### Point defects in crystals that contain germanium and their change in volume per atom and distance to the site's neighbours

The change in volume per atom and distance to the site's neighbours in this table came from MACE-MPA-0 calculations run in MACE, one for each of the 15 point defects in crystals that contain germanium.

```
crystal      crystal structure                      defect  change in volume (%)  mean distance to neighbours (Å)
SiGeO4                 P-42_1m  Al-doped, cell of 24 atoms                -1.032                           1.8993
Si2GeN4                     Pm                     12.5% S                 7.085                           2.1345
GeO2                    rutile                     6.25% P                 9.225                           2.1852
Pd4Pt2Si2Ge               Amm2  Ni-doped, cell of 36 atoms                -1.210                           2.3915
Hf3Ge3N8                    R3   S-doped, cell of 28 atoms                 4.319                           2.4541
Si9Ge7                    P3m1                    4.76% As                -0.184                           2.4780
Fe3Ge                    Fm-3m  Al-doped, cell of 32 atoms                -0.017                           2.5103
Si2Ge3Sn                    Cm  Al-doped, cell of 36 atoms                 0.683                           2.5221
Ti3Co3SiGe2              P-62m                    16.7% As                -0.330                           2.5465
Hf4Ni7Ge6                Im-3m                    7.14% Pd                 1.238                           2.5846
Co3Pt5Si7Ge                 Pm                    14.3% Al                 1.035                           2.5871
Ni3PtSi2Ge2                 Pm                    16.7% Cu                 1.508                           2.6757
CdGeAs2                   Aem2                      25% Sb                 2.909                           2.7124
WSiGe                       Cm                    6.67% Sb                 0.913                           2.7462
Ge5Sn2Pb3                  R3m                      25% Bi                 1.674                           2.7793
```

GeO2 with 6.25% P stood out with the largest change in volume per atom of the set, 9.225 %, and Ni-doped Pd4Pt2Si2Ge with the smallest change in volume per atom, -1.210 %. Knowing the distance to the site's neighbours of a crystal in this set told us little about its change in volume per atom.